Electron mean free path at 300 K and formation energy of crystals of space group Pm-3m

For 14 crystals of space group Pm-3m, the electron mean free path at 300 K and formation energy are given in the following table. The values were obtained from calculations with PBEsol in the unnamed plane-wave code.

| crystal | electron mean free path at 300 K (nm) | formation energy (eV/atom) |
|---|---|---|
| LaB6 | 24.28 | −0.56 |
| MgHf3N4 | 9.76 | −1.77 |
| Zr4BN3 | 6.98 | −1.64 |
| TiTa3C4 | 5.60 | −0.79 |
| Ti4CN3 | 5.40 | −1.70 |
| Sc3AlO | 5.29 | −1.54 |
| Ti3InC | 4.18 | −0.63 |
| Zr3TiN4 | 4.00 | −1.88 |
| ZrTi3N4 | 3.57 | −1.85 |
| La3ZrO | 3.16 | −1.09 |
| Ti3AlB | 3.14 | −0.40 |
| La3ScN | 3.00 | −0.53 |
| La4O | 2.75 | −1.17 |
| Y4O | 2.48 | −1.14 |

The electron mean free path at 300 K ranges from 2.48 nm for Y4O to 24.28 nm for LaB6. A clear link between formation energy and electron mean free path at 300 K is not apparent in this set of crystals. A mean electron mean free path at 300 K of 11.47 nm is found for the 3 crystals that contain boron, and one of 4.47 nm for all the others.